Mean nearest-neighbour distance, formation energy and density of crystals that contain rhenium

With SevenNet-0 in SevenNet 0.13.0, the mean nearest-neighbour distance, formation energy and density were calculated for 9 crystals that contain rhenium. The results are listed in the table. Unlike the other columns, the mean atomic mass is taken from the formula. No calculation is needed for it.

```
crystal	mean atomic mass (u)	mean nearest-neighbour distance (Å)	formation energy (eV/atom)	density (g/cm³)
Rb2ReF6 (P-3m1)	52	2.223	-2.4640	4.909
ZrReSi (P-62m)	102	2.599	-0.7636	10.345
SrReF6 (R-3m)	48	2.068	-2.6802	5.683
CoRe2B2 (P4/mbm)	91	2.119	-0.1910	14.762
RePbF6 (R-3m)	63	2.071	-2.0733	7.192
Hf4Ta3NbRe4 (P2/m)	175	2.816	-0.2087	15.473
ScRe6Sn6 (P6/mmm)	144	2.808	0.1958	12.455
Na3Li2ReO6 (C2)	30	2.038	-1.8248	4.505
Ba2InReO6 (Fm-3m)	67	2.205	-2.1364	7.686
```

In most cases, a larger mean nearest-neighbour distance goes with a higher mean atomic mass. Exceptions may occur. One exception is Rb2ReF6 compared with CoRe2B2: Rb2ReF6 has the larger mean nearest-neighbour distance of the two (2.223 Å against 2.119 Å), yet its mean atomic mass is lower (52 u against 91 u).